# Band gap and mean nearest-neighbour distance of films that contain chlorine

For 13 films that contain chlorine the band gap and mean nearest-neighbour distance were computed with PBEsol, using VASP 6.6.1, and the results are listed below.

| crystal | crystal structure | film | band gap (eV) | mean nearest-neighbour distance (Å) |
|---|---|---|---|---|
| CsCl(001) | rock salt | 10.4 Å | 4.73 | 3.419 |
| RbCl(001) | rock salt | 16.3 Å | 4.80 | 3.252 |
| K2BrCl(11-20) | R-3m | 9.0 Å | 4.11 | 3.073 |
| BaCl2(10-10) | – | 14 Å, Cl at the surface | 4.59 | 3.052 |
| Ba2TlPCl2(11-20) | P-6m2 | 8.9 Å | 0.50 | 2.987 |
| Cs2AgAuCl4(001) | – | 11 Å, Au at the surface | 1.53 | 2.723 |
| GdCl3(0001) | P6_3/m | 8.1 Å | 2.74 | 2.687 |
| K2MgCl4(100) | I4/mmm | 9.8 Å | 4.53 | 2.629 |
| LuYPCl(11-20) | R3m | 3.9 Å | 0.00 | 2.587 |
| Rb2WCl6(111) | Fm-3m | 5.7 Å | 0.00 | 2.582 |
| PbClF(100) | P4/nmm | 6.1 Å | 3.28 | 2.581 |
| Na2MgCl4(100) | Pbam | 10.3 Å | 3.93 | 2.543 |
| Cu2NCl(100) | C2 | 7.1 Å | 0.00 | 1.883 |

Looking at the mean nearest-neighbour distance, the range runs from 1.883 Å for Cu2NCl(100) up to 3.419 Å for CsCl(001). If you compare band gaps and mean nearest-neighbour distances, the crystals with the larger band gaps mostly also have the larger mean nearest-neighbour distances. Na2MgCl4(100) and Ba2TlPCl2(11-20) are a case where the trend breaks. Although Na2MgCl4(100) has the larger band gap, at 3.93 eV versus 0.50 eV, its mean nearest-neighbour distance is smaller, at 2.543 Å versus 2.987 Å.